The shear modulus, Poisson's ratio and Debye temperature given here for 9 crystals that contain lithium were obtained by calculation, using PET-OMat-S as implemented in UPET.

| crystal | structure | shear modulus (GPa) | Poisson's ratio | elastic Debye temperature (K) |
|---|---|---|---|---|
| Li4P3C2N | Amm2 | 6.5 | 0.372 | 276.8 |
| LiBi | P4/mmm | 8.0 | 0.392 | 121.0 |
| Li4SiGeS6 | P1 | 17.0 | 0.285 | 338.9 |
| Li2MgSiS4 | Pmn2_1 | 17.7 | 0.312 | 365.0 |
| LiMgPtSn | F-43m | 34.8 | 0.317 | 263.7 |
| Li2La2Si2Sn | Cmc2_1 | 36.6 | 0.229 | 319.5 |
| LiNi3C | Pm-3m | 64.1 | 0.333 | 491.5 |
| Li2AlGaO4 | C2/m | 79.7 | 0.255 | 703.5 |
| Li2MoGeO6 | R-3 | 103.6 | 0.218 | 720.8 |

The shear modulus and the Poisson's ratio tend to run in opposite directions here: a higher shear modulus usually comes with a lower Poisson's ratio. LiNi3C and Li4SiGeS6 go against this tendency. The shear modulus of LiNi3C (64.1 GPa) is higher than that of Li4SiGeS6 (17.0 GPa), yet its Poisson's ratio (0.333) is higher than the Poisson's ratio of Li4SiGeS6 (0.285). LiBi has the highest Poisson's ratio in this set, 0.392, while Li2MoGeO6 has the lowest, 0.218.